Computed work function and density of states near the Fermi level of films with (001) faces

The table lists work function and density of states near the Fermi level for 8 films with (001) faces, calculated at the PBE+D3(BJ) level with GPAW. The underlying crystal structures were obtained by relaxation with PBEsol.

| crystal | crystal structure | film | work function (eV) | DOS within 0.2 eV of the Fermi level (states/eV per atom) |
|---|---|---|---|---|
| Cu2Au(001) | – | 11 Å, Au at the surface | 5.0 | 0.30 |
| Cu2AuSn(001) | Cmcm | 6.6 Å | 4.4 | 0.38 |
| ZnSnSb2(001) | P-4m2 | 18.8 Å | 4.3 | 0.28 |
| ZnBeHg2(001) | P2_1 | 6.3 Å | 4.2 | 0.47 |
| CsO2(001) | I4/mmm | 17.9 Å | 4.1 | 2.19 |
| Li2AgSn2(001) | I4_1/amd | 19.8 Å | 3.9 | 0.38 |
| Sr2AuC(001) | – | 10 Å, Au at the surface | 2.9 | 0.98 |
| Sr4AuHgC2(001) | – | 10 Å, Hg at the surface | 2.8 | 1.08 |

The work function ranges from 2.8 eV for Sr4AuHgC2(001) to 5.0 eV for Cu2Au(001). Where the work function is larger, the density of states near the Fermi level is usually lower. CsO2(001) and Sr2AuC(001) run against this trend. The work function of CsO2(001) is larger (4.1 eV against 2.9 eV), but its density of states near the Fermi level is higher (2.19 states/eV per atom against 0.98 states/eV per atom).